### Point defects in crystals that contain carbon: computed outward shift of the neighbours and defect formation energy

Listed are 18 point defects in crystals that contain carbon with their outward shift of the neighbours and defect formation energy, all calculated with SevenNet-0 as implemented in SevenNet.

```
crystal     crystal structure                                                                                        defect  mean outward shift of neighbours (Å)  defect formation energy (eV)
HfSiC2                    R3m                Hf-on-Si antisite, +2.25% biaxial strain in the (0001) plane, cell of 28 atoms                                  0.20                          −0.6
Si5Ge2SnC4               P3m1                                                    Si vacancy (site 3 of 5), cell of 35 atoms                                  0.18                          −0.2
ScBC                 P6_3/mmc                                                                   B vacancy, cell of 23 atoms                                  0.09                           1.2
ZrTaC2                 P4/mmm  C vacancy (next to 4 Ta and 2 Zr), −1.6% biaxial strain in the (001) plane, cell of 31 atoms                                  0.06                           1.3
Ta2VC3                 I4/mmm                                            C vacancy (next to 5 Ta and 1 V), cell of 29 atoms                                  0.05                           0.4
Ta2NbC3                 P-3m1                                                                  Nb vacancy, cell of 23 atoms                                  0.04                           3.2
Zr3CN2                  P-3m1                                                                   N vacancy, cell of 23 atoms                                  0.04                           3.3
Ti4AlGeC2               P-6m2                 Al-on-Ge antisite, −1.2% biaxial strain in the (0001) plane, cell of 32 atoms                                  0.02                           0.3
Zr2Nb3CN4                  Cm                                                     N vacancy (site 3 of 4), cell of 29 atoms                                  0.00                           2.4
TaNb2C3                 P-3m1                                                           Ta-on-Nb antisite, cell of 24 atoms                                 −0.02                          −0.3
HfNbC2                 P4/mmm                                                           Nb-on-Hf antisite, cell of 32 atoms                                 −0.02                           1.0
Ta3Nb2C5                 C2/m                                                           Ta-on-Nb antisite, cell of 30 atoms                                 −0.02                          −0.2
GeC7                    P-43m                                                     C vacancy (next to 4 C), cell of 31 atoms                                 −0.07                           2.7
NbC               zinc blende                                                                   C vacancy, cell of 31 atoms                                 −0.08                           0.3
Ga3InC3                 P-6m2                                                           Ga-on-In antisite, cell of 28 atoms                                 −0.12                          −0.6
TiSiC2                   P3m1                                             Si-on-Ti antisite (site 2 of 2), cell of 32 atoms                                 −0.13                           0.1
MoSiC2                    R3m                                                            C-on-Mo antisite, cell of 28 atoms                                 −0.16                           2.7
Nb2CS                P6_3/mmc                                                             C-on-S antisite, cell of 32 atoms                                 −0.25                           1.4
```

Knowing the outward shift of the neighbours of a crystal here says little about its defect formation energy. For the 3 crystals that contain zirconium, the mean defect formation energy comes to 2.3 eV, while the other crystals give 0.8 eV.